## Table of density and band gap for crystals of space group Cm that contain selenium

This table holds 11 crystals of space group Cm that contain selenium. Each row gives the density and band gap, calculated with PBE+D3(BJ) in the unnamed plane-wave code.

```
crystal        density (g/cm³)  band gap (eV)
VMo3SeS7                  5.13          0.000
Ga3In3TeSe5               5.37          0.433
In6Te2Se3S                5.43          0.294
Mo3Se2S4                  5.88          0.726
TiNbSnSe6                 6.01          0.000
Sc3BiTe5Se                6.21          0.461
Hf3SeS5                   6.45          0.737
ZrHf3Te3Se3S2             7.10          0.000
HfW2Se2S4                 7.92          0.161
TaNbWSe6                  8.36          0.000
W4Se5S3                   8.95          0.855
```

We find no clear link between the density and the band gap in these crystals. The density of W4Se5S3 is 8.95 g/cm³. This is the highest value here. The lowest value belongs to VMo3SeS7, at 5.13 g/cm³.